The table below lists the work function, density of states near the Fermi level and surface energy of 9 films with (001) faces, as calculated with PBE in VASP 6.6.1.

| crystal | crystal structure | film | work function (eV) | DOS within 0.2 eV of the Fermi level (states/eV per atom) | surface energy (J/m²) |
|---|---|---|---|---|---|
| Hf2Cu(001) | I4/mmm | 11.2 Å | 3.943 | 1.811 | 2.59 |
| Nb(001) | bcc | 21.5 Å | 3.571 | 1.347 | 2.29 |
| ScAg2(001) | I4/mmm | 9.0 Å | 4.411 | 0.956 | 1.26 |
| VAs(001) | Pnma | 6.3 Å | 4.702 | 0.850 | 1.54 |
| Al2Co(001) | P2/m | 19.0 Å | 4.396 | 0.588 | 1.65 |
| Al2Ni(001) | Immm | 8.0 Å | 4.128 | 0.558 | 1.54 |
| MnFeO2(001) | I4_1/amd | 4.5 Å | 3.533 | 0.519 | 0.41 |
| TiSi2(001) | Cmcm | 9.0 Å | 4.503 | 0.365 | 1.60 |
| GaHg(001) | P2_13 | 11.4 Å | 4.141 | 0.312 | 0.05 |

- In general, crystals with a higher surface energy also have a higher density of states near the Fermi level, although the relation is not strict.
- The tendency is not followed by TiSi2(001) and ScAg2(001). Here TiSi2(001) has the higher surface energy, 1.60 J/m² compared with 1.26 J/m², while its density of states near the Fermi level of 0.365 states/eV per atom is lower than the value of 0.956 states/eV per atom for ScAg2(001).
- The highest surface energy in the table belongs to Hf2Cu(001) (2.59 J/m²). The lowest belongs to GaHg(001) (0.05 J/m²).